Worked example: maximum atomic spin moment and density of states near the Fermi level for films with (11-20) faces

Below are 12 films with (11-20) faces. Their maximum atomic spin moment and density of states near the Fermi level were computed at the r2SCAN level with the unnamed code. Before these calculations, all structures had been relaxed with PBEsol.

| crystal | crystal structure | film | max. spin moment of an atom (μB) | DOS within 0.2 eV of the Fermi level (states/eV per atom) |
|---|---|---|---|---|
| CoW(11-20) | WC type | 4.0 Å | 1.641 | 0.660 |
| MnFeNi(11-20) | P3m1 | 3.6 Å | 3.795 | 0.613 |
| CoAg(11-20) | WC type | 9.3 Å | 1.999 | 0.609 |
| CoCuAg(11-20) | P3m1 | 6.6 Å | 2.022 | 0.473 |
| MgMnMo2N4(11-20) | P-3m1 | 4.3 Å | 2.787 | 0.442 |
| CoNiCu4(11-20) | R-3m | 3.8 Å | 1.893 | 0.536 |
| LiFeO2(11-20) | R-3m | 8.4 Å | 3.602 | 0.419 |
| TaCo2Cu(11-20) | P3m1 | 8.0 Å | 1.945 | 0.907 |
| TiMnSb2(11-20) | – | 8 Å, Ti at the surface | 3.433 | 0.564 |
| FeCo3(11-20) | P-6m2 | 7.4 Å | 3.072 | 0.707 |
| Co2RhRu2(11-20) | R3m | 7.8 Å | 2.070 | 1.198 |
| FeCo2(11-20) | P-6m2 | 3.7 Å | 3.083 | 0.702 |

The highest density of states near the Fermi level in the table belongs to Co2RhRu2(11-20), at 1.198 states/eV per atom. The lowest belongs to LiFeO2(11-20), at 0.419 states/eV per atom. Plotting the density of states near the Fermi level against the maximum atomic spin moment would give a scattered picture. In this table the two show no clear connection.